A computational survey of Young's modulus, formation energy and elastic constant C12 in crystals that contain indium

The table gives the Young's modulus, formation energy and elastic constant C12 of 11 crystals that contain indium, all of which I computed at the MACE-MPA-0 level using MACE 0.3.16.

```
crystal      structure  Young's modulus (GPa)  formation energy (eV/atom)  C12 (GPa)
AlIn2N3          I-4m2                 159.20                      −0.401       53.8
AlInO3            R-3c                 136.60                      −2.352      233.2
Al3InAs2N2        P3m1                  79.40                      −0.460       74.3
Sc2GaInS6        P-6m2                  56.60                      −1.094       77.6
In4C3             R-3m                  56.27                       1.041       66.3
Al3GaIn3Sb7        R3m                  54.39                      −0.129       30.0
In7Sb3P4           R3m                  51.06                      −0.134       37.4
La2InCu         P4/mmm                  49.14                      −0.329       30.2
InTe         rock salt                  39.46                      −0.319       20.5
In4SbAsN2         P3m1                  35.31                       0.176       40.8
InAgSb2          P-6m2                  24.05                       0.065       47.0
```

In4C3 shows the highest formation energy in the table, 1.041 eV/atom, while AlInO3 shows the lowest, −2.352 eV/atom. A higher formation energy mostly goes along with a lower Young's modulus in this set. Compare In4C3 and InTe. The formation energy of In4C3 is higher (1.041 eV/atom against −0.319 eV/atom), but its Young's modulus is higher (56.27 GPa against 39.46 GPa), contrary to the tendency. I find a mean formation energy of −0.836 eV/atom for the 4 crystals that contain aluminium, and of −0.085 eV/atom for all others.